Surface energy, electron affinity, band gap and ionisation energy of films with (110) faces that contain selenium, computed values

The table below lists the surface energy, electron affinity, band gap and ionisation energy of 9 films with (110) faces that contain selenium, all calculated with PBE in VASP 6.6.1.

| crystal | crystal structure | film | surface energy (J/m²) | electron affinity (eV) | band gap (eV) | ionisation energy (eV) |
|---|---|---|---|---|---|---|
| Li2Se(110) | antifluorite | 8.5 Å | 0.4 | 2.10 | 3.16 | 5.26 |
| GaCuSe2(110) | I-42d | 12.0 Å | 0.3 | 4.33 | 0.78 | 5.12 |
| InCuSe2(110) | I-42d | 8.3 Å | 0.3 | 4.41 | 0.61 | 5.02 |
| InAgSe2(110) | I-42d | 8.8 Å | 0.3 | 4.60 | 1.01 | 5.61 |
| SnSeS(110) | Imma | 10.8 Å | 0.2 | 5.28 | 0.56 | 5.83 |
| KAg3Se2(110) | C2/m | 4.2 Å | 0.2 | 2.64 | 2.12 | 4.75 |
| HgCdSe2(110) | Pmn2_1 | 11.4 Å | 0.2 | 4.82 | 0.67 | 5.49 |
| HgSe(110) | zinc blende | 11.1 Å | 0.1 | 5.01 | 0.31 | 5.32 |
| GePbSe2(110) | P4/mmm | 6.0 Å | 0.0 | 3.40 | 1.00 | 4.40 |

The electron affinity and the band gap tend to move in opposite directions: where the electron affinity is larger, the band gap is mostly smaller. InAgSe2(110) and GaCuSe2(110) go against this: InAgSe2(110) has the larger electron affinity of the two (4.60 eV against 4.33 eV), yet its band gap is larger (1.01 eV against 0.78 eV). The band gap is largest for Li2Se(110), at 3.16 eV, and smallest for HgSe(110), at 0.31 eV.